Listed here are 16 crystals that contain oxygen with their density and band gap. The values come from calculations with r2SCAN, run in the unnamed plane-wave code. Only the formula is needed for the mean atomic mass, which is therefore not a result of the calculations.

| crystal | structure | density (g/cm³) | mean atomic mass (u) | band gap (eV) |
|---|---|---|---|---|
| Mg2ZnO3 | P-6m2 | 4.041 | 27.0 | 2.481 |
| MgZnO2 | C2/c | 5.312 | 30.4 | 2.971 |
| MgHfAl2O6 | P4/mmm | 6.204 | 35.3 | 2.882 |
| TiGeP2O | Cc | 3.211 | 39.7 | 0.907 |
| BaSr2Ti3O9 | P-3m1 | 5.444 | 40.0 | 2.222 |
| Zn4GaInO7 | P6_3/mmc | 6.061 | 42.9 | 1.538 |
| HfGe3O8 | I4/mmm | 7.653 | 43.7 | 0.213 |
| CrRe2MoO12 | I4/mmm | 5.752 | 44.5 | 0.000 |
| Sc3Ta2N3O4 | I-4m2 | 6.752 | 50.2 | 0.000 |
| Ba2ZrTiO6 | P4mm | 6.066 | 51.0 | 2.856 |
| LuAsO4 | I4_1/amd | 6.909 | 52.3 | 4.715 |
| NaBiO3 | R3c | 7.064 | 56.0 | 0.790 |
| CaAg2O2 | I4_1/amd | 6.230 | 57.6 | 1.655 |
| Zr2TeSO2 | P2_1 | 6.019 | 62.4 | 1.939 |
| CdO | P4_2/mmc | 6.679 | 64.2 | 0.000 |
| ZrHfPb2O6 | Fm-3m | 9.090 | 78.0 | 2.892 |

Between TiGeP2O, at 3.211 g/cm³, and ZrHfPb2O6, at 9.090 g/cm³, lie all other densities of the table. A higher density goes, on the whole, with a higher mean atomic mass. HfGe3O8 runs against this tendency: its density of 7.653 g/cm³ is higher than that of Zr2TeSO2 (6.019 g/cm³), yet its mean atomic mass, 43.7 u, is lower than the 62.4 u of Zr2TeSO2. Although the atoms of Zr2TeSO2 are heavier, it is the less dense of the two because they take up more room: 17.2 Å³ per atom against 9.5 Å³ for HfGe3O8. Density is the mean atomic mass divided by the volume per atom, so the larger volume outweighs the extra mass. Similar density does not imply similar mean atomic mass: MgHfAl2O6 (6.204 g/cm³, 35.3 u) and CaAg2O2 (6.230 g/cm³, 57.6 u) show this.